For 9 crystals of four elements, the effective hole mass and band gap were calculated with WC using SIESTA, and the table gives the results. The crystal structures were relaxed beforehand with r2SCAN.

| crystal | hole mass (mₑ) | band gap (eV) |
|---|---|---|
| Cd4TeSe2S (Pmm2) | 0.1 | 0.35 |
| Y3Sc2InN6 (P3m1) | 0.4 | 0.42 |
| YSc2InN4 (Pmm2) | 0.4 | 0.65 |
| MgCdSn2O6 (R3) | 2.2 | 1.67 |
| Cs2RbBiH6 (Fm-3m) | 1.1 | 1.86 |
| Ca3HfSnO7 (I4mm) | 1.3 | 2.95 |
| La2YNbO7 (Ama2) | 1.7 | 2.96 |
| CaZr2PbO6 (I-42m) | 1.3 | 3.23 |
| CaGeH2O4 (I-42d) | 2.6 | 4.31 |

CaGeH2O4 has the largest effective hole mass, 2.6 mₑ, while Cd4TeSe2S has the smallest, 0.1 mₑ. Where the effective hole mass is larger, the band gap is usually larger too. Compare MgCdSn2O6 with CaZr2PbO6: the effective hole mass is 2.2 mₑ against 1.3 mₑ, while the band gap is 1.67 eV against 3.23 eV, so MgCdSn2O6 has the smaller band gap despite the larger effective hole mass. The 5 crystals that contain oxygen have a mean effective hole mass of 1.8 mₑ, the others one of 0.5 mₑ.